Table of elastic constant C11, maximum zone-centre phonon frequency without LO shift and Young's modulus, calculated with GFN1-xTB in tblite, covering 10 crystals that contain boron.

```json
[
  {"crystal": "AlB3AsP3 (P3m1)", "C11 (GPa)": 236.6, "max. phonon at Γ, no LO shift (cm⁻¹)": 701, "Young's modulus (GPa)": 195},
  {"crystal": "BAs (zinc blende)", "C11 (GPa)": 289.8, "max. phonon at Γ, no LO shift (cm⁻¹)": 703, "Young's modulus (GPa)": 304},
  {"crystal": "B4SbAs2P (P-42m)", "C11 (GPa)": 264.1, "max. phonon at Γ, no LO shift (cm⁻¹)": 748, "Young's modulus (GPa)": 272},
  {"crystal": "B4SbAs2P (R3m)", "C11 (GPa)": 319.2, "max. phonon at Γ, no LO shift (cm⁻¹)": 763, "Young's modulus (GPa)": 274},
  {"crystal": "B4As2PN (R3m)", "C11 (GPa)": 296.9, "max. phonon at Γ, no LO shift (cm⁻¹)": 917, "Young's modulus (GPa)": 256},
  {"crystal": "BP (P6_3/mmc)", "C11 (GPa)": 414.6, "max. phonon at Γ, no LO shift (cm⁻¹)": 918, "Young's modulus (GPa)": 100},
  {"crystal": "BN (zinc blende)", "C11 (GPa)": 752.0, "max. phonon at Γ, no LO shift (cm⁻¹)": 1007, "Young's modulus (GPa)": 825},
  {"crystal": "BN (wurtzite)", "C11 (GPa)": 905.1, "max. phonon at Γ, no LO shift (cm⁻¹)": 1034, "Young's modulus (GPa)": 827},
  {"crystal": "B3PN2 (R32)", "C11 (GPa)": 361.9, "max. phonon at Γ, no LO shift (cm⁻¹)": 1146, "Young's modulus (GPa)": 97},
  {"crystal": "BN (P-6m2)", "C11 (GPa)": 837.4, "max. phonon at Γ, no LO shift (cm⁻¹)": 1255, "Young's modulus (GPa)": 195}
]
```

Where the elastic constant C11 is higher, the maximum zone-centre phonon frequency without LO shift tends to be higher as well. Compare BN (zinc blende) with B3PN2: BN (zinc blende) has the higher elastic constant C11 (752.0 GPa against 361.9 GPa) but the lower maximum zone-centre phonon frequency without LO shift (1007 cm⁻¹ against 1146 cm⁻¹). Of all entries, BN (wurtzite) shows the highest elastic constant C11 (905.1 GPa) and AlB3AsP3 the lowest (236.6 GPa). Mean elastic constant C11: 315.6 GPa for the 6 crystals that contain phosphorus, 696.1 GPa for the rest.